For 7 films that contain germanium, the work function, surface energy, net spin moment per atom and density of states near the Fermi level were calculated with PBEsol using VASP, and the results are given below.

\begin{tabular}{lrrrrrr}
\hline
crystal & crystal structure & film & work function (eV) & surface energy (J/m²) & net moment per atom (μB) & DOS within 0.2 eV of the Fermi level (states/eV per atom) \\
\hline
GdFe2Ge2(100) & I4/mmm & 8.0 Å & 4.21 & 1.87 & 1.955 & 0.815 \\
MgMnGe(100) & P4/nmm & 7.7 Å & 4.27 & 1.52 & 0.756 & 0.656 \\
CrAl2FeGe2(001) & P-4m2 & 17.2 Å & 4.47 & 1.53 & 0.493 & 0.564 \\
Mn2SiGe(100) & P2\_1 & 4.6 Å & 4.48 & 1.85 & 1.141 & 0.679 \\
LaMn2Ge2(101) & I4/mmm & 11.3 Å & 4.53 & 1.63 & 0.942 & 0.751 \\
Mn3Ge(0001) & P6\_3/mmc & 8.2 Å & 4.70 & 2.24 & 1.250 & 1.488 \\
MnCo2Ge(110) & Heusler & 8.0 Å & 4.76 & 2.20 & 1.134 & 0.721 \\
\hline
\end{tabular}

Mn3Ge(0001) has the highest density of states near the Fermi level, 1.488 states/eV per atom, while CrAl2FeGe2(001) has the lowest, 0.564 states/eV per atom. The density of states near the Fermi level and the net spin moment per atom tend to rise together: a higher density of states near the Fermi level usually goes with a larger net spin moment per atom. LaMn2Ge2(101) and Mn2SiGe(100) go against this tendency. The density of states near the Fermi level of LaMn2Ge2(101) is higher (0.751 states/eV per atom against 0.679 states/eV per atom), yet its net spin moment per atom is smaller: 0.942 μB against 1.141 μB.